# Calculated density of states near the Fermi level and work function of films that contain nitrogen

The table below lists density of states near the Fermi level and work function for 7 films that contain nitrogen, all calculated with optB88-vdW in SIESTA. The crystal structures had been relaxed with r2SCAN before these calculations.

<table>
<tr><th>crystal</th><th>crystal structure</th><th>film</th><th>DOS within 0.2 eV of the Fermi level (states/eV per atom)</th><th>work function (eV)</th></tr>
<tr><td>Zr3N2(0001)</td><td>R-3c</td><td>5.2 Å</td><td>1.06</td><td>4.207</td></tr>
<tr><td>Nb2Cr2CN(110)</td><td>P4mm</td><td>8.6 Å</td><td>0.62</td><td>4.166</td></tr>
<tr><td>TaMoN(101)</td><td>P4/nmm</td><td>8.6 Å</td><td>0.55</td><td>4.371</td></tr>
<tr><td>ZrTi4N5(001)</td><td>Immm</td><td>15.2 Å</td><td>0.47</td><td>2.904</td></tr>
<tr><td>HfTi2CN2(10-10)</td><td>P-3m1</td><td>10.7 Å</td><td>0.38</td><td>3.794</td></tr>
<tr><td>HfTiCrN3(010)</td><td>Imm2</td><td>4.3 Å</td><td>0.37</td><td>3.228</td></tr>
<tr><td>ZrN(001)</td><td>rock salt</td><td>11.4 Å</td><td>0.35</td><td>2.349</td></tr>
</table>

The work function ranges from 2.349 eV for ZrN(001) to 4.371 eV for TaMoN(101). A larger work function goes, on the whole, with a higher density of states near the Fermi level. Against the trend, TaMoN(101) combines a larger work function than Zr3N2(0001) (4.371 eV versus 4.207 eV) with a lower density of states near the Fermi level (0.55 states/eV per atom versus 1.06 states/eV per atom).